# Data on crystals that contain sulfur: transverse speeds of sound

Listed here are 15 crystals that contain sulfur together with their transverse speeds of sound, which were computed with Stillinger-Weber using LAMMPS 22 Jul 2025. The mean atomic mass is fixed by the formula of each crystal and is therefore not a calculated quantity.

| crystal | structure | mean atomic mass (u) | transverse speed of sound (km/s) |
|---|---|---|---|
| Hg5Te2Se2S | R3m | 145 | 1.4 |
| Hg6TeSe3S2 | Pm | 136 | 1.5 |
| ZnHg3Te3S | Pmm2 | 135 | 1.5 |
| Hg4TeSeS2 | Amm2 | 134 | 1.5 |
| Cd3Hg3Te3Se2S | Cm | 126 | 1.7 |
| ZnCd2Hg3Te3S3 | Cm | 114 | 1.8 |
| Cd5HgTe3S3 | P3m1 | 103 | 2.0 |
| Cd2HgSe2S | I-4m2 | 103 | 2.1 |
| ZnCd3Te2SeS | Cm | 96 | 2.2 |
| Cd2HgSeS2 | Imm2 | 95 | 2.3 |
| Zn8Te5Se2S | Pm | 84 | 2.4 |
| Zn4Te2SeS | P-42m | 78 | 2.5 |
| ZnCd4Se2S3 | Imm2 | 77 | 2.6 |
| ZnCd4S5 | Cm | 68 | 2.8 |
| Zn6CdHgS8 | P3m1 | 60 | 2.5 |

The transverse speed of sound is highest for ZnCd4S5, at 2.8 km/s, and lowest for Hg5Te2Se2S, at 1.4 km/s. In general, a higher transverse speed of sound goes along with a lower mean atomic mass in this set. ZnCd4Se2S3 and Zn6CdHgS8 go against this: ZnCd4Se2S3 has the higher transverse speed of sound of the two (2.6 km/s against 2.5 km/s), yet its mean atomic mass is higher (77 u against 60 u). For the 10 crystals that contain mercury, the mean transverse speed of sound comes to 1.8 km/s, and for the others to 2.5 km/s.